Crystals of space group Amm2 compared by minimum direct gap and volume per atom

I run LDA calculations in CP2K 2026.2 for 19 crystals of space group Amm2, and the table shows the resulting minimum direct gap and volume per atom. The mean atomic mass is taken from the formula, not from the calculations.

| crystal | minimum direct gap (eV) | mean atomic mass (u) | volume per atom (Å³) |
|---|---|---|---|
| SnPbO3 | 2.3 | 74.78 | 13.334 |
| GaIn3P4 | 0.5 | 67.26 | 23.560 |
| AlB3P4 | 0.4 | 22.91 | 13.430 |
| AlBP2 | 1.0 | 24.93 | 18.472 |
| MgZn2CdO4 | 0.6 | 41.43 | 13.137 |
| Si7Sn | 0.3 | 39.41 | 21.025 |
| AlB5N6 | 2.9 | 13.76 | 9.571 |
| GeSnO3 | 2.8 | 47.87 | 12.824 |
| InB7N8 | 0.7 | 18.91 | 9.776 |
| AlGaB2N4 | 3.2 | 21.79 | 8.042 |
| MgSn3O4 | 2.0 | 55.55 | 16.724 |
| AlB3As4 | 0.6 | 44.89 | 15.484 |
| La2I3F3 | 2.4 | 89.44 | 27.753 |
| Al4SiSnO10 | 3.9 | 25.92 | 9.855 |
| Al4SbAs3 | 0.9 | 56.81 | 23.781 |
| AlGa3P4 | 1.5 | 45.01 | 19.796 |
| B4SbP3 | 0.7 | 32.24 | 12.771 |
| ScGaB2N4 | 2.0 | 24.04 | 8.774 |
| AlGaIn2AsP3 | 0.7 | 61.77 | 22.847 |

La2I3F3 has the largest volume per atom in the table, 27.753 Å³, and AlGaB2N4 the smallest, 8.042 Å³. Crystals with a higher mean atomic mass mostly have a larger volume per atom as well, though not without exception. Against this tendency, SnPbO3 has a higher mean atomic mass than Si7Sn (74.78 u against 39.41 u) and yet a smaller volume per atom (13.334 Å³ against 21.025 Å³). Of the crystals in the table, 4 contain nitrogen. Their mean volume per atom is 9.041 Å³, against 17.653 Å³ for the others.